Calculations with mTASK, carried out in VASP, yielded the gap between filled and empty levels and maximum atomic spin moment of the 9 point defects in crystals that contain oxygen shown in the table. Prior to these calculations, the structures were relaxed with r2SCAN.

```
crystal,crystal structure,defect,gap between filled and empty levels (eV),max. spin moment of an atom (μB)
InCuO2,R-3m,"Zn-doped, cell of 28 atoms",0.000,0.14
MgGeO3,R-3,"Mn-doped, cell of 40 atoms",3.918,4.65
CaAl2O4,P2_1/m,"Sc-doped, cell of 28 atoms",1.289,0.85
MgO2,Pa-3,6.25% B,0.000,0.13
ZrO2,Pca2_1,25% Cd,0.000,0.56
Ag3SeNO3,R3c,"Bi-doped, cell of 32 atoms",0.000,0.15
NbInO4,P2/c,"Cd-doped, cell of 24 atoms",0.000,0.17
BiVO4,I4_1/amd,25% W,0.000,0.56
ScTaPb2O6,Pmm2,16.7% Cl,0.623,0.19
```

In most cases, the maximum atomic spin moment is larger where the gap between filled and empty levels is larger. One departure is seen for ScTaPb2O6 with 16.7% Cl, whose gap between filled and empty levels of 0.623 eV is larger than the 0.000 eV of ZrO2 with 25% Cd, while its maximum atomic spin moment of 0.19 μB is smaller than the 0.56 μB of ZrO2 with 25% Cd. Among the crystals listed, Mn-doped MgGeO3 has the largest maximum atomic spin moment, at 4.65 μB, and MgO2 with 6.25% B the smallest, at 0.13 μB.